**Computed defect formation energy and density of states near the Fermi level of germanium vacancies**

I computed defect formation energy and density of states near the Fermi level for 11 germanium vacancies with PBEsol, using GPAW 26.7.0. The results are in the table.

| crystal | crystal structure | defect | defect formation energy (eV) | DOS within 0.4 eV of the Fermi level (states/eV per atom) |
|---|---|---|---|---|
| Si7Ge3Sn2 | P3m1 | Ge vacancy (site 2 of 3), cell of 35 atoms | 3.12 | 0.21 |
| Si2GeC | Pm | Ge vacancy (site 2 of 2), cell of 31 atoms | 2.68 | 0.20 |
| Ge5Sn | P3m1 | Ge vacancy (site 4 of 5), cell of 23 atoms | 2.23 | 0.25 |
| Ge7Sn3 | R3m | Ge vacancy (site 2 of 7), cell of 29 atoms | 2.07 | 0.25 |
| Ge3Sn | P3m1 | Ge vacancy (site 2 of 9), cell of 35 atoms | 2.01 | 0.24 |
| W2Ge3 | I4/mmm | Ge vacancy (14-fold site), cell of 24 atoms | 1.90 | 0.58 |
| SiGe3Sn4 | Pm | Ge vacancy (site 3 of 3), cell of 31 atoms | 1.77 | 0.26 |
| Sr2LiGe3 | Pnnm | Ge vacancy (4-fold site), cell of 47 atoms | 1.68 | 0.29 |
| GeSnAsP | Cm | Ge vacancy, cell of 35 atoms | 1.43 | 0.34 |
| W5Ge3 | P6_3/mcm | Ge vacancy, cell of 31 atoms | 1.24 | 0.65 |
| Co3NiSi3Ge | R3 | Ge vacancy, cell of 31 atoms | 0.98 | 0.39 |

- The defect formation energy and the density of states near the Fermi level tend to move in opposite directions here.
- The Ge vacancy in W2Ge3 and the Ge vacancy in Sr2LiGe3 go against this. The Ge vacancy in W2Ge3 has the higher defect formation energy (1.90 eV against 1.68 eV), yet its density of states near the Fermi level is higher: 0.58 states/eV per atom against 0.29 states/eV per atom.
- Mean density of states near the Fermi level: 0.26 states/eV per atom for the 6 crystals that contain tin, 0.42 states/eV per atom for the rest.
- The density of states near the Fermi level is highest for the Ge vacancy in W5Ge3, with 0.65 states/eV per atom, and lowest for the Ge vacancy in Si2GeC, with 0.20 states/eV per atom.